This brief covers 10 crystals of space group P4/mmm. Their transverse speed of sound, shear modulus, longitudinal speed of sound and elastic constant C12 were calculated with LDA, run in SIESTA.

```
crystal	transverse speed of sound (km/s)	shear modulus (GPa)	longitudinal speed of sound (km/s)	C12 (GPa)
InSb2BrO4	2.62	47	4.76	126
HfTaGe2	2.39	67	4.57	180
HgCdTe2	1.73	26	3.40	64
ZrTiN2	5.24	180	8.96	226
TaNbC2	4.72	254	7.77	265
Zr2CN	5.19	192	8.55	174
Sr2TiIrO6	3.78	104	6.96	168
Zr2PC	4.53	126	7.61	153
YAlAs2	2.86	42	5.17	67
NaLiBr2	2.19	17	3.82	24
```

- On the whole, the elastic constant C12 rises with the shear modulus.
- Zr2PC and HfTaGe2 run against this: Zr2PC has the higher shear modulus (126 GPa against 67 GPa), yet its elastic constant C12 is lower, 153 GPa against 180 GPa.
- The highest elastic constant C12 belongs to TaNbC2 and the lowest elastic constant C12 to NaLiBr2.